For 12 point defects in crystals that contain zinc we calculated the maximum gap near the Fermi level and distance to the site's neighbours with PBEsol, using VASP 6.6.1. The results are collected in the table below.

```
crystal     crystal structure                                            defect  max. gap near the Fermi level (eV)  mean distance to neighbours (Å)
Mg4ZnO5                  C2/m                        Cl-doped, cell of 30 atoms                                 3.1                             2.38
LiNbZnO4               P4_322                        Ta-doped, cell of 28 atoms                                 2.9                             2.00
ZnS               zinc blende                                          12.5% Br                                 1.7                             2.74
Zn3Al2S6                   R3                        As-doped, cell of 33 atoms                                 1.3                             2.34
ZnSe                 wurtzite  16.7% Cu, +2% biaxial strain in the (0001) plane                                 1.0                             2.41
ZnIn2O4                spinel                                            25% Ge                                 0.9                             2.01
ZnCdSe2                  P3m1                        Br-doped, cell of 36 atoms                                 0.7                             2.78
MgZn2CdO4                  Pm                                          12.5% In                                 0.6                             2.08
ZnO                 rock salt                        Ga-doped, cell of 32 atoms                                 0.5                             2.04
Zn3CdTe2S2               Cmm2                                          12.5% As                                 0.5                             2.44
Cu2ZnSnS4                 I-4                        Li-doped, cell of 32 atoms                                 0.3                             2.36
Zn3HgTe4                 P3m1                                          8.33% Al                                 0.3                             2.68
```

The largest distance to the site's neighbours in the table is that of Br-doped ZnCdSe2 (2.78 Å), and the smallest is that of Ta-doped LiNbZnO4 (2.00 Å). We find no evident correlation between the maximum gap near the Fermi level and the distance to the site's neighbours across these crystals. Averaged over the 5 crystals that contain oxygen, the distance to the site's neighbours is 2.10 Å. For the other crystals the mean is 2.54 Å.